### Density and volume per atom of crystals that contain cobalt

The following 9 crystals that contain cobalt were calculated with PBE in ABINIT, and the table reports their density and volume per atom. The mean atomic mass given in the table is derived from the composition alone.

| crystal | structure | density (g/cm³) | mean atomic mass (u) | volume per atom (Å³) |
|---|---|---|---|---|
| ZrCoBi | half-Heusler | 9.9 | 119.7 | 20.13 |
| TaCo2Rh | P4/mmm | 12.8 | 100.4 | 12.99 |
| FeCo | WC type | 9.3 | 57.4 | 10.25 |
| LiCoO2 | P6_3mc | 4.9 | 24.5 | 8.27 |
| CoNiSi | half-Heusler | 6.2 | 48.6 | 12.93 |
| CoO | rock salt | 6.5 | 37.5 | 9.54 |
| Co2RhW | P4/mmm | 13.3 | 101.2 | 12.63 |
| ZnCo3C | Pm-3m | 8.1 | 50.8 | 10.38 |
| CoAg | WC type | 9.4 | 83.4 | 14.68 |

There is a general tendency for the mean atomic mass to increase along with the density, with some departures from it. One departure concerns TaCo2Rh and ZrCoBi. The density is 12.8 g/cm³ for TaCo2Rh and 9.9 g/cm³ for ZrCoBi, while the mean atomic mass is 100.4 u and 119.7 u respectively, so the mean atomic mass of TaCo2Rh is lower despite the higher density. Although the atoms of ZrCoBi are heavier, ZrCoBi is the less dense of the two because they take up more room, with a volume per atom of 20.13 Å³ against 12.99 Å³ for TaCo2Rh. Density is the mean atomic mass divided by the volume per atom, so the larger volume accounts for the difference. Of all entries, Co2RhW shows the highest density (13.3 g/cm³). At the other end stands LiCoO2, with 4.9 g/cm³.